### Young's modulus, minimum optical phonon frequency, Poisson's ratio and Debye temperature in a set of crystals of space group P-3m1

MACE was used with MACE-MPA-0 for all entries. The table holds Young's modulus, minimum optical phonon frequency, Poisson's ratio and Debye temperature. It covers 13 crystals of space group P-3m1.

```
crystal	Young's modulus (GPa)	min. optical phonon at Γ (cm⁻¹)	Poisson's ratio	elastic Debye temperature (K)
Ir2RuSi6	39.65	22.24	0.46	179.9
BaAu2SnO4	45.57	29.78	0.36	185.1
SrPbO2	67.45	37.79	0.35	232.0
Zn2PbS3	63.42	-93.12	0.35	243.1
Ta3Nb3P4C2	179.01	31.94	0.33	368.2
VCo2Si6	160.11	119.83	0.30	511.7
HfMo2N3	368.64	61.71	0.30	551.0
Ti2NbN3	366.71	134.91	0.27	730.1
ZrPb2O6	118.94	75.53	0.27	328.2
HfMoP2	275.37	131.57	0.26	462.5
Zr2Hf2CN3	353.54	92.31	0.26	535.9
Al3Co2	195.80	176.80	0.26	555.3
HfCrN2	211.44	107.91	0.26	434.3
```

A higher Poisson's ratio mostly goes with a lower minimum optical phonon frequency. The link is not strict. Not every pair fits. Ti2NbN3 has the higher Poisson's ratio, 0.27 compared with 0.26 for Zr2Hf2CN3. Its minimum optical phonon frequency, 134.91 cm⁻¹, is higher than the 92.31 cm⁻¹ of Zr2Hf2CN3. Among these crystals, Al3Co2 has the highest minimum optical phonon frequency. Zn2PbS3 has the lowest one. The table lists frequencies as negative numbers in some rows. By convention, a negative value marks an imaginary frequency. So the structure is not stable in this form.